For 8 films that contain nitrogen, the electron affinity, ionisation energy and band gap were calculated with rev-vdW-DF2. The program used was CP2K. The table below shows the results. Before these calculations, the structures had been relaxed with PBE, which is a different method.

| crystal | crystal structure | film | electron affinity (eV) | ionisation energy (eV) | band gap (eV) |
|---|---|---|---|---|---|
| AlBN2(11-20) | R3m | 5.7 Å | 3.034 | 5.39 | 2.357 |
| Si3N4(0001) | P6_3/m | 7.3 Å | 4.114 | 6.02 | 1.904 |
| AlBPN(11-20) | P3m1 | 9.5 Å | 3.664 | 5.33 | 1.661 |
| Ga2InN3(010) | Imm2 | 5.0 Å | 5.080 | 6.04 | 0.963 |
| Sc4InN5(010) | Immm | 6.8 Å | 3.409 | 4.13 | 0.718 |
| ScN(001) | rock salt | 4.5 Å | 3.136 | 3.65 | 0.515 |
| YSc4N5(100) | C2/m | 18.8 Å | 3.829 | 4.10 | 0.276 |
| ScAl2InN4(11-20) | R-3m | 6.2 Å | 4.644 | 4.81 | 0.166 |

The largest band gap in the table belongs to AlBN2(11-20) (2.357 eV), and the smallest to ScAl2InN4(11-20) (0.166 eV). When the crystals are compared by band gap, those with a larger band gap mostly also have a higher ionisation energy. The tendency does not hold for AlBN2(11-20) and Ga2InN3(010). For AlBN2(11-20), the band gap is 2.357 eV and the ionisation energy is 5.39 eV. For Ga2InN3(010), they are 0.963 eV and 6.04 eV. So AlBN2(11-20) has the larger band gap but the lower ionisation energy. ScN(001) and ScAl2InN4(11-20) break the tendency too. The band gap of ScN(001) is larger, at 0.515 eV compared with 0.166 eV for ScAl2InN4(11-20), but its ionisation energy is lower, at 3.65 eV compared with 4.81 eV. Split the table in two groups. The 4 crystals that contain scandium have a mean band gap of 0.419 eV, and all others have a mean of 1.721 eV.